Calculated density, band gap and mean nearest-neighbour distance of crystals that contain phosphorus

The table gives the density, band gap and mean nearest-neighbour distance calculated for 18 crystals that contain phosphorus. The calculations were performed with GPAW 26.7.0 at the LDA level. The mean atomic mass in the table is not a result of the calculations but follows directly from the chemical formula.

```
crystal           density (g/cm³)  band gap (eV)  mean nearest-neighbour distance (Å)  mean atomic mass (u)
TaPBr (P-3m1)                8.69          0.000                               2.5436                 97.28
SrRh2P2 (I4/mmm)             6.74          0.000                               2.5028                 71.08
LaFe4P12 (Im-3)              5.33          0.000                               2.2540                 43.18
MnNiP (P-62m)                7.52          0.000                               2.2113                 48.20
BP (WC type)                 3.45          0.000                               2.1607                 20.89
In3SbAsP (Imm2)              5.62          0.000                               2.6069                 95.35
In3As2P (I-4m2)              5.52          0.000                               2.5682                 87.55
In6As4PN (Pmm2)              5.88          0.000                               2.4221                 86.13
In3As2P (P3m1)               5.51          0.000                               2.5625                 87.55
PdP2 (Pa-3)                  6.16          0.238                               2.2426                 56.12
Al2SbP (P3m1)                3.58          0.337                               2.4329                 51.67
B4SbP3 (Amm2)                4.20          0.433                               1.9727                 32.24
BPSe4 (I-4)                  4.62          0.784                               2.0708                 59.61
MgBeGe2P4 (I-4)              3.28          1.009                               2.2506                 37.81
NaSrP (P-62m)                3.29          1.245                               2.9520                 47.19
NaAg2PS4 (P-42c)             3.94          1.279                               2.2322                 49.74
Al2Ga2AsP3 (Cm)              3.64          1.374                               2.3603                 45.16
NaPN2 (I-42d)                3.22          4.623                               1.8200                 20.49
```

The mean nearest-neighbour distance ranges from 1.8200 Å for NaPN2 to 2.9520 Å for NaSrP. A tendency for the mean atomic mass to be higher in crystals whose mean nearest-neighbour distance is larger can be seen in the table. A deviation is observed for NaSrP compared with In6As4PN. Its mean nearest-neighbour distance is larger (2.9520 Å against 2.4221 Å), but its mean atomic mass (47.19 u) is lower than that of In6As4PN (86.13 u). The mean nearest-neighbour distance of In6As4PN and Al2SbP is almost the same (2.4221 Å and 2.4329 Å), but their mean atomic mass differs clearly (86.13 u and 51.67 u).